We calculated the minimum optical phonon frequency and band gap of 6 crystals of space group P4/mmm that contain oxygen. The method was PBE, and the program was Quantum ESPRESSO 7.5.

\begin{tabular}{lrr}
\hline
crystal & min. optical phonon at Γ (cm⁻¹) & band gap (eV) \\
\hline
BaSrSO & -163.87 & 1.82 \\
AgHgO & -45.56 & 0.00 \\
BaSrSeO & -162.66 & 1.70 \\
Ba2NbAlO6 & -85.04 & 0.39 \\
LuBi2ClO4 & 52.81 & 1.50 \\
BaCaHf2O6 & -138.56 & 3.71 \\
\hline
\end{tabular}

Minimum optical phonon frequency and band gap tend to move in opposite directions. Where the minimum optical phonon frequency is higher, the band gap is usually smaller. Compare LuBi2ClO4 with AgHgO. The minimum optical phonon frequency is 52.81 cm⁻¹ for LuBi2ClO4 and −45.56 cm⁻¹ for AgHgO. The band gap, however, is 1.50 eV for LuBi2ClO4 and 0.00 eV for AgHgO, so that of LuBi2ClO4 is larger. Of all crystals listed, BaCaHf2O6 has the largest band gap (3.71 eV). AgHgO has the smallest band gap (0.00 eV).

Some phonon frequencies in the table may be negative. These are imaginary frequencies. Their presence means the structure cannot be stable in the form shown.